Computed with HSE06@PBE (GPAW): band gaps for 12 crystals of space group R-3. All structures had been relaxed with PBE before these runs. Mean atomic mass comes straight from the formula, not from the calculations.

| crystal | band gap (eV) | mean atomic mass (u) |
|---|---|---|
| Sr2LaRuO6 | 2.3 | 51.12 |
| Li16Sb2N8O | 3.6 | 17.87 |
| TaAg2AsO6 | 3.1 | 56.76 |
| ZrCdB2O6 | 5.5 | 32.12 |
| Si5P6O25 | 7.6 | 20.17 |
| ZrZnB2O6 | 6.2 | 27.42 |
| SiSn3O8 | 2.5 | 42.68 |
| KSbO3 | 4.2 | 41.77 |
| ZnPbCl6 | 1.6 | 60.66 |
| TaNbAg2O6 | 3.5 | 58.56 |
| MoTe3O12 | 3.2 | 41.92 |
| ZrHgB2O6 | 3.9 | 40.94 |

Where the band gap is larger, the mean atomic mass is mostly lower. An exception: ZrCdB2O6 has a larger band gap than Li16Sb2N8O (5.5 eV, 3.6 eV), and still its mean atomic mass is higher (32.12 u, 17.87 u). A further case is TaNbAg2O6, whose band gap of 3.5 eV is larger than the 2.5 eV of SiSn3O8, even though its mean atomic mass of 58.56 u is higher than the 42.68 u of SiSn3O8.